## Crystals with the rock-salt structure: density and lattice parameter a from calculation

Using rev-vdW-DF2 as implemented in VASP, we computed the density and lattice parameter a of 10 crystals with the rock-salt structure, and the table shows them side by side. Unlike the other columns, the mean atomic mass comes straight from the formula rather than from the calculations.

| crystal | density (g/cm³) | mean atomic mass (u) | a (Å) |
|---|---|---|---|
| NaH | 1.4 | 12 | 4.798 |
| AlCl | 1.9 | 31 | 6.058 |
| FeO | 6.1 | 36 | 4.278 |
| ZrS | 5.8 | 62 | 5.210 |
| CdO | 8.0 | 64 | 4.742 |
| GdS | 7.3 | 95 | 5.552 |
| InPd | 9.1 | 111 | 5.449 |
| InTe | 6.6 | 121 | 6.249 |
| PbSe | 8.1 | 143 | 6.169 |
| PbTe | 8.0 | 167 | 6.515 |

A higher mean atomic mass generally goes with a larger lattice parameter a here, although individual crystals may not follow it. CdO and AlCl do not fit the pattern. The mean atomic mass of CdO, 64 u, is higher than that of AlCl, 31 u, but its lattice parameter a is smaller: 4.742 Å versus 6.058 Å.